Crystals that contain ruthenium and their calculated elastic constant C11, maximum zone-centre phonon frequency without LO shift and elastic constant C12

For 15 crystals that contain ruthenium, the elastic constant C11, maximum zone-centre phonon frequency without LO shift and elastic constant C12 were calculated with PET-OMat-S, using UPET, and the results are collected in the table.

| crystal | structure | C11 (GPa) | max. phonon at Γ, no LO shift (cm⁻¹) | C12 (GPa) |
|---|---|---|---|---|
| CoRu7 | Im-3m | 38.30 | 209.40 | 324.3 |
| CoRuMo4 | R-3m | 208.86 | 230.77 | 198.4 |
| CoNiCuRu | F-43m | 132.14 | 240.80 | 150.8 |
| Co3NiRu | R3m | 375.59 | 263.87 | 141.0 |
| NiIrRu2 | P3m1 | 482.19 | 267.52 | 172.3 |
| MnCoRu2 | P3m1 | 465.26 | 281.36 | 160.4 |
| Mn3RuTe8 | R-3 | 200.04 | 301.86 | 56.8 |
| TiGaNiRu | P4mm | 269.60 | 317.70 | 138.4 |
| RuMoSi3Ge | P4mm | 200.15 | 371.49 | 186.3 |
| Al3NiRhRu | P4mm | 291.96 | 372.93 | 126.1 |
| Ru4GeP | P4mm | 320.91 | 422.78 | 143.5 |
| Nb2Ru3N5 | R-3m | 441.03 | 520.02 | 225.9 |
| TiRu2BiO6 | R3 | 211.77 | 570.83 | 173.5 |
| TiRuO3 | R3c | 170.69 | 616.96 | 260.1 |
| Sr2RuBiO6 | Fm-3m | 272.02 | 702.55 | 57.7 |

The elastic constant C11 and the maximum zone-centre phonon frequency without LO shift show no clear relation in this table. With an elastic constant C11 of 269.60 GPa for TiGaNiRu and 272.02 GPa for Sr2RuBiO6, the two crystals are almost alike in this respect, yet their maximum zone-centre phonon frequency without LO shift differs markedly, 317.70 cm⁻¹ compared with 702.55 cm⁻¹. No crystal here exceeds Sr2RuBiO6 in maximum zone-centre phonon frequency without LO shift, which reaches 702.55 cm⁻¹, and none falls below CoRu7, which comes to 209.40 cm⁻¹. If only the 3 crystals that contain oxygen are taken, the mean maximum zone-centre phonon frequency without LO shift is 630.11 cm⁻¹. For the crystals that remain it is 316.71 cm⁻¹.